### Phonon-limited resistivity at 300 K, electron mean free path at 300 K and bulk modulus for a set of crystals of space group Pm-3m that contain nitrogen

The phonon-limited resistivity at 300 K, electron mean free path at 300 K and bulk modulus given below were computed for 9 crystals of space group Pm-3m that contain nitrogen at the r2SCAN level, with the unnamed code used for all runs.

| crystal | resistivity from phonons at 300 K (μΩ cm) | electron mean free path at 300 K (nm) | bulk modulus (GPa) |
|---|---|---|---|
| ZrHf3N4 | 15.29 | 4 | 278.5 |
| Zr4CN3 | 16.07 | 6 | 256.5 |
| Sc3InN | 21.49 | 10 | 113.2 |
| La3InN | 40.82 | 7 | 69.5 |
| La3AlN | 41.13 | 6 | 69.1 |
| La3ScN | 44.89 | 3 | 57.5 |
| La3YN | 55.77 | 2 | 52.8 |
| Ca3SiN | 61.20 | 4 | 62.2 |
| Ca3GeN | 64.69 | 4 | 60.9 |

The lowest bulk modulus is obtained for La3YN (52.8 GPa) and the highest bulk modulus for ZrHf3N4 (278.5 GPa). Bulk modulus and phonon-limited resistivity at 300 K run roughly against each other: the crystals with a higher bulk modulus mostly have a lower phonon-limited resistivity at 300 K.

Exceptions exist, such as Ca3SiN compared with La3ScN. The bulk modulus of Ca3SiN (62.2 GPa) is higher than that of La3ScN (57.5 GPa), but its phonon-limited resistivity at 300 K (61.20 μΩ cm) is higher than 44.89 μΩ cm. The same is seen when Ca3GeN is compared with La3YN. Although the bulk modulus of Ca3GeN is higher (60.9 GPa vs. 52.8 GPa), the phonon-limited resistivity at 300 K of Ca3GeN is higher, at 64.69 μΩ cm compared with 55.77 μΩ cm for La3YN. When only the 4 crystals that contain lanthanum are considered, the mean bulk modulus is 62.2 GPa. The rest average 154.3 GPa.